Using PBE as implemented in SIESTA, we computed the densities of states near the Fermi level of 10 crystals that contain gold. The table below summarizes these values. All structures had previously been relaxed with r2SCAN, a different method from the one used for the properties. The mean atomic mass in the table is not a calculated result, but follows directly from the chemical formula.

\begin{tabular}{lrrr}
\hline
crystal & structure & mean atomic mass (u) & DOS within 0.2 eV of the Fermi level (states/eV per atom) \\
\hline
NaAu4Sb2 & R-3m & 150.63 & 0.264 \\
Cs2TlAuI6 & P4/mmm & 142.86 & 0.326 \\
AuPd2SnSb & P3m1 & 130.06 & 0.385 \\
Au3Pd3Sn2 & Pmm2 & 143.45 & 0.388 \\
InAuPd2Sn & P3m1 & 128.67 & 0.401 \\
AgAuPd2Sn & P3m1 & 127.28 & 0.402 \\
CuAuPd2Sn & P3m1 & 118.41 & 0.428 \\
LaAlAu & P6\_3/mmc & 120.95 & 1.038 \\
AuPd3 & I4/mmm & 129.06 & 1.361 \\
V3Au & Pm-3n & 87.45 & 1.790 \\
\hline
\end{tabular}

Crystals with a higher mean atomic mass tend to have a lower density of states near the Fermi level. Compare AuPd3 with AgAuPd2Sn. The mean atomic mass is higher for AuPd3 (129.06 u against 127.28 u), but the density of states near the Fermi level of AuPd3 is higher (1.361 states/eV per atom against 0.402 states/eV per atom). Among these crystals, V3Au has the highest density of states near the Fermi level at 1.790 states/eV per atom, while NaAu4Sb2 has the lowest at 0.264 states/eV per atom.